# Computed mean nearest-neighbour distance and density of states near the Fermi level in crystals of four elements

Here are the mean nearest-neighbour distance and density of states near the Fermi level I got for 12 crystals of four elements. All values were calculated in GPAW 26.7.0 with PBEsol.

```
crystal,mean nearest-neighbour distance (Å),DOS within 0.2 eV of the Fermi level (states/eV per atom)
Ti2TaSiC4 (P3m1),1.9702,0.349
TiRuPb2O6 (P4/mmm),2.1089,0.368
TiTaAl2C4 (C2/m),2.1460,0.329
TiTaNbC3 (Imm2),2.1844,0.314
Ta2WMoP4 (Pmm2),2.4665,0.433
TiVSi2Ge2 (C2),2.5318,0.355
Al4NiPtRu2 (P4/mmm),2.5601,0.285
BaFeTeS (Pmm2),2.6398,1.050
ScPb2BiS6 (Fm-3m),2.6669,0.608
ScSb2S4I (P4/mmm),2.6771,0.216
CuAuSnBi (P3m1),2.6932,0.432
AgSn2AsBr2 (P-6m2),2.8705,0.132
```

The density of states near the Fermi level ranged from 0.132 states/eV per atom for AgSn2AsBr2 up to 1.050 states/eV per atom for BaFeTeS. I could not see any clear link between the density of states near the Fermi level and the mean nearest-neighbour distance in these results. The 3 crystals that contain sulfur had a mean density of states near the Fermi level of 0.625 states/eV per atom, against 0.333 states/eV per atom for the rest. Calculations of this kind did not show whether all of these crystals can be made, and some of them exist only on paper.